For 17 crystals of space group Pmc2_1 the calculated minimum optical phonon frequency and mean nearest-neighbour distance are given below. The calculations used PET-MAD-S 1.6 and were run in UPET 0.3.1.

\begin{tabular}{lrr}
\hline
crystal & min. optical phonon at Γ (cm⁻¹) & mean nearest-neighbour distance (Å) \\
\hline
TaSbO5 & 36.1 & 1.8877 \\
ZrSiC2 & 118.3 & 1.9578 \\
GaInN2 & 92.6 & 2.0005 \\
HfTiB2 & 133.2 & 2.1159 \\
ScHfB2 & 112.4 & 2.1533 \\
Si3Ge & 81.8 & 2.3656 \\
CdZnS2 & 45.7 & 2.3873 \\
PdPtSi2 & 46.5 & 2.4312 \\
TiMoSi2 & 147.4 & 2.4527 \\
PdPtSiGe & 39.5 & 2.4663 \\
PtIrGe2 & 49.5 & 2.4727 \\
MgZnSe2 & 52.3 & 2.4867 \\
ZnCdSe2 & 39.9 & 2.5065 \\
ZrHfSi2 & 108.7 & 2.5711 \\
LaTiSi2 & 73.5 & 2.6007 \\
Na2SrCdSb2 & 48.0 & 3.0918 \\
K2SrCdSb2 & 50.8 & 3.1975 \\
\hline
\end{tabular}

Of all entries, TiMoSi2 shows the highest minimum optical phonon frequency (147.4 cm⁻¹) and TaSbO5 the lowest (36.1 cm⁻¹). Sorting by mean nearest-neighbour distance does not bring the minimum optical phonon frequencies into any recognisable order.